Calculated gap between filled and empty levels and maximum atomic spin moment of point defects in crystals that contain nitrogen

Listed here are 10 point defects in crystals that contain nitrogen together with their gap between filled and empty levels and maximum atomic spin moment, which were computed with LDA using VASP 6.6.1.

```
crystal    crystal structure                                                               defect  gap between filled and empty levels (eV)  max. spin moment of an atom (μB)
Mg2SiGeN4               P2_1                           Mg vacancy (site 1 of 2), cell of 31 atoms                                      0.00                              0.28
Ge3N4                   P31c                                     N interstitial, cell of 29 atoms                                      0.00                              0.49
H4NF                  P6_3mc                                           Si-doped, cell of 36 atoms                                      0.00                              0.17
Mg2SiSnN4                I-4                                         Sn vacancy, cell of 31 atoms                                      0.09                              0.51
Y2ScAlN4                R-3m                                            C-doped, cell of 32 atoms                                      0.00                              0.25
Si9Ge3N16                 P1                                            C-doped, cell of 28 atoms                                      0.49                              0.34
Al3BN4                 P-43m                                           Co-doped, cell of 32 atoms                                      0.00                              2.52
MgGeN2                Pna2_1                                                              12.5% C                                      0.24                              0.34
Ga3AlN4                 Cmm2  Al vacancy, +1% biaxial strain in the (110) plane, cell of 31 atoms                                      0.14                              0.41
Ga2InN3                 P3m1                                           Fe-doped, cell of 24 atoms                                      0.10                              3.63
```

Across these entries, the maximum atomic spin moment does not follow the gap between filled and empty levels in any recognizable way.